# Density of states near the Fermi level and Fermi velocity for crystals of space group F-43m: calculated values

Here we have 9 crystals of space group F-43m. Their density of states near the Fermi level and Fermi velocity were computed with PBE, using CP2K 2026.2. The structures used here had already been relaxed with PBEsol. The formula alone gives the mean atomic mass, so that column does not depend on the calculations.

| crystal | DOS within 0.2 eV of the Fermi level (states/eV per atom) | mean atomic mass (u) | mean Fermi velocity (×10⁵ m/s) |
|---|---|---|---|
| MnAgPtPb | 0.40 | 141.27 | 6.3 |
| MgInAgSn | 0.36 | 91.43 | 9.2 |
| MnAgPtSn | 0.36 | 119.15 | 6.5 |
| Li2CdAg | 0.35 | 58.54 | 9.6 |
| MgZnAgSb | 0.34 | 79.83 | 9.3 |
| MnAgPtGe | 0.33 | 107.63 | 6.2 |
| InCu2Ag | 0.27 | 87.45 | 12.9 |
| AlCu2Ag | 0.26 | 65.49 | 12.4 |
| Li2AuSn | 0.25 | 82.39 | 10.6 |

For the Fermi velocity, the extremes are InCu2Ag (12.9 ×10⁵ m/s) and MnAgPtGe (6.2 ×10⁵ m/s). The mean atomic mass and the Fermi velocity tend to move in opposite directions: where the mean atomic mass is higher, the Fermi velocity is mostly lower. Look at InCu2Ag and Li2CdAg to see that the rule is not strict: InCu2Ag has a higher mean atomic mass (87.45 u against 58.54 u), but a higher Fermi velocity (12.9 ×10⁵ m/s against 9.6 ×10⁵ m/s).